**The mean nearest-neighbour distance, elastic constant C33, Young's modulus and elastic constant C12 of crystals of space group P3m1 that contain antimony**

The table below lists the mean nearest-neighbour distance, elastic constant C33, Young's modulus and elastic constant C12 of 8 crystals of space group P3m1 that contain antimony, all calculated with PET-OMat-S in UPET.

\begin{tabular}{lrrrr}
\hline
crystal & mean nearest-neighbour distance (Å) & C33 (GPa) & Young's modulus (GPa) & C12 (GPa) \\
\hline
Al3Sb2P & 2.5468 & 117 & 76 & 38 \\
AlIn2SbAs4 & 2.6331 & 60 & 31 & 56 \\
Al2Ga3In3Sb8 & 2.7378 & 86 & 56 & 30 \\
AlGa2In3Sb6 & 2.7540 & 83 & 54 & 29 \\
AlGa5SbAs5 & 2.5082 & 122 & 86 & 37 \\
Al2InSbAs2 & 2.5364 & 108 & 75 & 34 \\
FeCuSbAs & 2.4741 & 159 & 76 & 70 \\
Al3Ga3Sb5P & 2.6133 & 104 & 70 & 33 \\
\hline
\end{tabular}

- In most cases, a crystal with a higher elastic constant C12 has a smaller mean nearest-neighbour distance.
- An exception to the tendency is found in AlIn2SbAs4 and Al2InSbAs2, where the elastic constant C12 is higher for AlIn2SbAs4 (56 GPa versus 34 GPa) while the mean nearest-neighbour distance of AlIn2SbAs4 is larger (2.6331 Å versus 2.5364 Å).
- Averaged over the 4 crystals that contain gallium, the elastic constant C12 is 32 GPa. For the remaining crystals the mean is 50 GPa.
- The elastic constant C12 spans from 29 GPa for AlGa2In3Sb6 up to 70 GPa for FeCuSbAs.